Calculated maximum gap near the Fermi level and maximum atomic spin moment for gallium-doped crystals

We calculated maximum gap near the Fermi level and maximum atomic spin moment for 15 gallium-doped crystals. The runs used r2SCAN in VASP. Results are in the table.

| crystal | crystal structure | defect | max. gap near the Fermi level (eV) | max. spin moment of an atom (μB) |
|---|---|---|---|---|
| SiO2 | P3_121 | Ga-doped, cell of 27 atoms | 5.886 | 0.199 |
| SiCO4 | P2_1 | Ga-doped, cell of 24 atoms | 5.262 | 0.508 |
| Si3GeO8 | C2 | Ga-doped, cell of 48 atoms | 5.201 | 0.182 |
| Si5GeN8 | I-4 | Ga-doped, cell of 56 atoms | 3.983 | 0.068 |
| Ba2ZnGe2O7 | P-42_1m | Ga-doped, cell of 24 atoms | 3.559 | 0.189 |
| Ca2SnO4 | Pbam | Ga-doped, cell of 56 atoms | 3.474 | 0.115 |
| CaGe2O5 | Pbam | Ga-doped, cell of 32 atoms | 3.468 | 0.223 |
| SiGe5N8 | I-4 | Ga-doped, cell of 28 atoms | 2.502 | 0.106 |
| SiGe3O8 | R-3 | Ga-doped, cell of 24 atoms | 2.463 | 0.088 |
| CuPN2 | I-42d | Ga-doped, cell of 32 atoms | 2.270 | 0.197 |
| In2Ge2O7 | Fd-3m | Ga-doped, cell of 44 atoms | 1.937 | 0.070 |
| CdSnO3 | Pnma | Ga-doped, cell of 40 atoms | 1.621 | 0.114 |
| Cs2PdC2 | P-3m1 | Ga-doped, cell of 30 atoms | 0.922 | 0.290 |
| Na2NiO2 | Immm | Ga-doped, cell of 35 atoms | 0.646 | 0.504 |
| Rb4Ni3Pd3S8 | C2 | Ga-doped, cell of 36 atoms | 0.401 | 0.757 |

The maximum atomic spin moment of Ga-doped Rb4Ni3Pd3S8 is the largest in the set (0.757 μB). The maximum atomic spin moment of Ga-doped Si5GeN8 is the smallest (0.068 μB). Knowing the maximum atomic spin moment of a crystal in this table does not help predict its maximum gap near the Fermi level. For crystals that contain germanium (7 of them), the average maximum atomic spin moment is 0.132 μB. For the others it is 0.336 μB.